For 10 crystals that contain iron, the table reports shear modulus, maximum zone-centre phonon frequency without LO shift and elastic constant C11. All entries come from EAM calculations run in LAMMPS.

| crystal | shear modulus (GPa) | max. phonon at Γ, no LO shift (cm⁻¹) | C11 (GPa) |
|---|---|---|---|
| FeCo3Pt4 (P-4m2) | 63.71 | 258 | 305.68 |
| Fe3Co2Pt7 (P-4m2) | 68.08 | 227 | 300.72 |
| FePd9 (P-6m2) | 50.38 | 231 | 276.83 |
| Fe2Co2Pd3 (I4mm) | 54.76 | 284 | 255.63 |
| Fe3Pd2 (R-3m) | 49.55 | 249 | 250.27 |
| Fe6Ni5Pt (P4/mmm) | 45.12 | 298 | 243.77 |
| Fe2Co3Pt3 (P-4m2) | 54.32 | 259 | 242.45 |
| Fe2Co3Au3 (P-4m2) | 44.78 | 228 | 193.08 |
| Fe2Ag3Pd3 (P4mm) | 49.02 | 216 | 184.47 |
| FeAg3 (Cu3Au type) | 46.62 | 205 | 168.99 |

Fe3Co2Pt7 has the highest shear modulus in the table, at 68.08 GPa, and Fe2Co3Au3 the lowest, at 44.78 GPa. Crystals with a higher elastic constant C11 mostly have a higher shear modulus as well, though not without exceptions. Fe3Pd2 and Fe2Co3Pt3 run against this tendency: Fe3Pd2 has the higher elastic constant C11 of the two (250.27 GPa against 242.45 GPa), yet its shear modulus is lower (49.55 GPa against 54.32 GPa). Splitting the table, the 5 crystals that contain cobalt average 57.13 GPa in shear modulus, while the others average 48.14 GPa.